## Calculated elastic constant C44, elastic constant C33 and Young's modulus for crystals that contain indium

The elastic constant C44, elastic constant C33 and Young's modulus tabulated here were calculated for 14 crystals that contain indium. The calculations used PET-OMat-S and were run in UPET 0.3.1.

| crystal | structure | C44 (GPa) | C33 (GPa) | Young's modulus (GPa) |
|---|---|---|---|---|
| InCo2 | P6_3/mmc | 12.4 | 288 | 65.5 |
| CaIn2Si2 | P4mm | 15.6 | 68 | 49.1 |
| ZrHfIn6 | I4mm | 22.7 | 133 | 85.0 |
| In5As3P2 | R3m | 24.7 | 102 | 71.4 |
| AlGaIn2As4 | P3m1 | 25.8 | 113 | 75.2 |
| In2Cu9Sn | P-3m1 | 27.1 | 178 | 86.6 |
| In2SbP | P-4m2 | 30.4 | 67 | 61.0 |
| AlIn2P2N | P3m1 | 31.0 | 154 | 92.8 |
| InNi2Cu | P-6m2 | 34.1 | 217 | 111.1 |
| Mn6InSn | P-6m2 | 52.1 | 259 | 139.3 |
| ScCrInC | P-6m2 | 53.8 | 189 | 148.5 |
| Al2Ga2InP5 | I-4m2 | 56.0 | 115 | 109.6 |
| MnAlInNi | P4/mmm | 78.1 | 142 | 147.0 |
| InNi2Cu | I4/mmm | 80.0 | 182 | 149.6 |

On balance, a higher Young's modulus goes with a higher elastic constant C44 in this set. ZrHfIn6 and In2SbP illustrate an exception: the Young's modulus of ZrHfIn6 (85.0 GPa) is higher than that of In2SbP (61.0 GPa), but the elastic constant C44 of ZrHfIn6 (22.7 GPa) is lower than that of In2SbP (30.4 GPa). The Young's modulus ranges from 49.1 GPa for CaIn2Si2 up to 149.6 GPa for InNi2Cu (I4/mmm).